The table lists the volume per atom, formation energy and band gap of 15 crystals that contain magnesium, calculated with r2SCAN in VASP.

| crystal | volume per atom (Å³) | formation energy (eV/atom) | band gap (eV) |
|---|---|---|---|
| NaMgP (P4/nmm) | 21.14 | -0.768 | 2.3 |
| Mg3Zn2Se2S3 (Cm) | 22.64 | -1.301 | 2.9 |
| Mg3ZnBe2Cd2S8 (P2) | 20.53 | -1.202 | 3.2 |
| Mg3SnTe2Se2 (Pmmm) | 25.32 | -0.911 | 0.0 |
| LiMgPdSn (P-42m) | 17.01 | -0.553 | 0.0 |
| MgSiN2 (I-42d) | 10.54 | -1.386 | 4.0 |
| MgGeAs2 (Pna2_1) | 24.72 | -0.361 | 1.3 |
| Mg2CrMoN4 (P-6m2) | 9.15 | -0.952 | 0.0 |
| MgHf4Pt (C2/m) | 20.17 | -0.367 | 0.0 |
| Mg3As2 (Pn-3m) | 23.33 | -0.621 | 1.2 |
| MgCd2S3 (Pmn2_1) | 24.45 | -1.080 | 2.0 |
| Mg6AuSb (Amm2) | 21.74 | -0.203 | 0.0 |
| MgAl2Ga (I-4m2) | 17.24 | 0.003 | 0.0 |
| MgS2 (R-3m) | 20.39 | -1.016 | 1.4 |
| MgHfTiPbO6 (F-43m) | 12.59 | -2.756 | 2.5 |

No clear relation between volume per atom and formation energy is apparent in this table. Among these crystals, Mg3SnTe2Se2 has the largest volume per atom (25.32 Å³) and Mg2CrMoN4 the smallest volume per atom (9.15 Å³).